For this exercise, the effective electron mass and minimum direct gap of 7 crystals of space group R3m were calculated with rev-vdW-DF2, using CP2K, and collected in the table below. The calculations started from structures that had been relaxed with PBEsol. We obtained the mean atomic mass from the formula of each crystal, not from the calculations. It should be kept in mind that calculations like these do not show whether all of these crystals can be made. Some exist only on paper.

```
crystal      mean atomic mass (u)  electron mass (mₑ)  minimum direct gap (eV)
CdPb3Te2Se2                 143.4                0.17                      0.5
MgPb3Te2Se2                 132.4                0.19                      0.5
ZrHf2N4                      72.0                0.26                      0.9
Zn3CdHgS5                    66.9                0.11                      0.7
ZrSn2N4                      55.0                0.18                      1.1
Sc2AlGa2N5                   32.6                0.36                      1.3
ZrSi2N4                      29.1                0.83                      2.2
```

The 4 crystals that contain nitrogen had a mean minimum direct gap of 1.4 eV, against 0.6 eV for the rest. On the whole, the mean atomic mass was lower where the minimum direct gap was larger. For ZrHf2N4 compared with Zn3CdHgS5, the tendency was reversed. The minimum direct gap was 0.9 eV against 0.7 eV, while the mean atomic mass was 72.0 u against 66.9 u, so ZrHf2N4 had the larger minimum direct gap and still the higher mean atomic mass.